The table below lists the effective hole mass and effective electron mass of 6 crystals that contain potassium, as calculated with PBEsol in SIESTA 5.4.2. Before the present calculations, all structures were relaxed with r2SCAN. The mean atomic mass follows from the formula and is therefore not a calculated result.

| crystal | structure | mean atomic mass (u) | hole mass (mₑ) | electron mass (mₑ) |
|---|---|---|---|---|
| K4CdAs2 | R-3m | 59.8 | 1.90 | 0.23 |
| K2NbSbO6 | Pmm2 | 38.9 | 1.31 | 0.23 |
| KAlF4 | I-4m2 | 23.7 | 3.57 | 0.58 |
| KTaO3 | Pnma | 53.6 | 1.71 | 0.95 |
| KLaZr2O6 | I-42m | 45.6 | 1.30 | 2.53 |
| K2MnS2 | Ibam | 39.5 | 1.01 | 4.12 |

A tendency can be seen in the table: a larger effective electron mass mostly comes with a smaller effective hole mass. KAlF4 and K2NbSbO6 form an exception: with effective electron mass values of 0.58 mₑ and 0.23 mₑ, the effective hole mass of KAlF4 (3.57 mₑ) is larger than that of K2NbSbO6 (1.31 mₑ).